The table below lists the effective electron mass, minimum direct gap and effective hole mass of 6 crystals that contain selenium, calculated with PBE+D3 in CP2K 2026.2. All calculations were performed on structures that had been relaxed beforehand with r2SCAN. The mean atomic mass listed in the table is not a result of the calculations but follows directly from the chemical formula.

```
crystal   structure  mean atomic mass (u)  electron mass (mₑ)  minimum direct gap (eV)  hole mass (mₑ)
Mg3SeS2          R3                 36.00                0.23                    2.978           0.649
Zn3SeS2          R3                 56.54                0.15                    1.786           0.372
Ga2CdSe4        I-4                 81.11                0.14                    1.459           0.327
Zn4Te3Se      I-42m                 90.41                0.09                    1.129           0.191
Cd3SeS2          R3                 80.05                0.10                    0.883           0.272
Cd4Te3Se      I-42m                113.93                0.05                    0.576           0.141
```

Ordering the table by effective electron mass yields the same sequence as ordering it by effective hole mass, with no crystal out of place. Averaged over the 3 crystals that contain sulfur, the effective electron mass is 0.16 mₑ. For the others, the average is 0.09 mₑ.